# Crystals of four elements: net spin moment per atom and band gap

Below you find the net spin moment per atom and band gap of 7 crystals of four elements. None of these values were measured. They were calculated with PBE in GPAW 26.7.0. Before these calculations, the structures were relaxed. The method used for that step was rVV10. Note the mean atomic mass in the table. It depends only on the formula and is not a calculation result.

```
crystal	structure	net moment per atom (μB)	band gap (eV)	mean atomic mass (u)
MnCoBr2Cl2	C2/m	1.3	0.000	57.4
MnNiBr2Cl2	C2/m	1.2	0.234	57.4
MgMnBr2Cl2	C2/m	0.8	1.585	51.7
MnZnBr2Cl2	C2/m	0.8	1.626	58.5
ReSnSeS3	P3m1	0.2	0.000	80.0
VNiP2S6	C2	0.1	0.000	36.4
VFeP2S6	C2	0.1	0.331	36.1
```

MnNiBr2Cl2 and MnZnBr2Cl2 make an instructive pair. The mean atomic mass is 57.4 u for MnNiBr2Cl2 and 58.5 u for MnZnBr2Cl2. The band gap, however, is 0.234 eV for MnNiBr2Cl2 and 1.626 eV for MnZnBr2Cl2. We looked for a connection between the mean atomic mass and the band gap. In this table, none is clearly visible.